The table lists the effective hole mass, effective electron mass and density of 13 crystals that contain scandium. All values come from calculations with r2SCAN in the unnamed plane-wave code.

```
crystal        structure  hole mass (mₑ)  electron mass (mₑ)  density (g/cm³)
ScInS2          P6_3/mmc            0.30               0.414              4.1
LuYSc8Ga2N12        C2/m            0.36               0.290              5.6
Y5Sc3In4N12        I-4m2            0.37               0.302              6.3
Sc7AlN8             Fmm2            0.38               0.457              3.6
ScAlN2             P-6m2            0.40               0.581              3.5
ScAl3N4            Pm-3m            0.44               0.407              4.1
Sc3BN4              R-3m            0.45               0.319              4.2
ScIn2BN4            P3m1            0.46               0.207              5.4
YScAl2In4N8         Fmm2            0.54               0.155              6.7
YSc3GaN5             R3m            0.58               0.328              5.2
ScBiO3            I4/mcm            0.84               0.322              7.7
Sc3Al3GaB5N12       P31m            0.99               1.268              3.7
ScNbSiGeO8         I-4m2            3.11               2.490              4.7
```

ScBiO3 shows the highest density in the table, at 7.7 g/cm³, while ScAlN2 shows the lowest density, at 3.5 g/cm³. In most pairs of crystals, the one with the higher density has the smaller effective electron mass. ScBiO3 runs against this trend. Its density is higher than that of ScIn2BN4 (7.7 g/cm³ against 5.4 g/cm³), yet its effective electron mass is larger (0.322 mₑ against 0.207 mₑ).